# Band gaps for a set of crystals of space group R3m that contain arsenic

Calculated band gaps are given for 7 crystals of space group R3m that contain arsenic, using SCAN as implemented in VASP 6.6.1. Crystal structures were relaxed beforehand with r2SCAN. Mean atomic mass is derived from composition, not from the calculations.

```
crystal       band gap (eV)  mean atomic mass (u)
In4CdAs4S               0.0                  90.3
GaInAsP                 0.2                  72.6
Al2SbAs                 0.9                  62.7
Ga4In3Sb2As5            0.0                  88.7
Ga4CdAs4S               0.6                  72.3
Al4CdAs4S               1.9                  55.2
Ga2SbAs                 0.0                  84.0
```

In general, band gap falls as mean atomic mass rises in this set.